Using UPET with PET-MAD-S 1.6+D3(BJ), the maximum zone-centre phonon frequency without LO shift, formation energy and density were calculated for 10 crystals that contain mercury, and the table below presents them side by side.

\begin{tabular}{lrrrr}
\hline
crystal & structure & max. phonon at Γ, no LO shift (cm⁻¹) & formation energy (eV/atom) & density (g/cm³) \\
\hline
Zn4HgSe2S3 & R3m & 335.71 & -0.80 & 5.48 \\
Mg4HgTe5 & Imm2 & 282.64 & -0.89 & 4.65 \\
Cd3HgSe2S2 & Pmm2 & 268.45 & -0.66 & 5.88 \\
HgPbS2 & P3m1 & 266.58 & -0.36 & 6.45 \\
Hg7Se2S5 & I-4m2 & 255.03 & -0.26 & 7.65 \\
Hg4Te2SeS & Amm2 & 231.44 & -0.20 & 7.82 \\
Cd4HgTe3Se2 & R3m & 183.47 & -0.53 & 6.15 \\
HgZnTe2 & P-4m2 & 178.97 & -0.37 & 6.93 \\
ZnHg3Te4 & P-43m & 173.70 & -0.28 & 7.42 \\
NaHgSb & P6\_3/mmc & 148.07 & -0.29 & 6.68 \\
\hline
\end{tabular}

Of all the crystals in the table, Hg4Te2SeS has the highest density, at 7.82 g/cm³, whereas Mg4HgTe5 has the lowest density, at 4.65 g/cm³. On the whole, the density and the formation energy rise together: where the density is higher, the formation energy is mostly higher too, with some exceptions. Compare HgZnTe2 with HgPbS2: HgZnTe2 has the higher density, 6.93 g/cm³ against 6.45 g/cm³, while its formation energy of −0.37 eV/atom is lower than the −0.36 eV/atom of HgPbS2.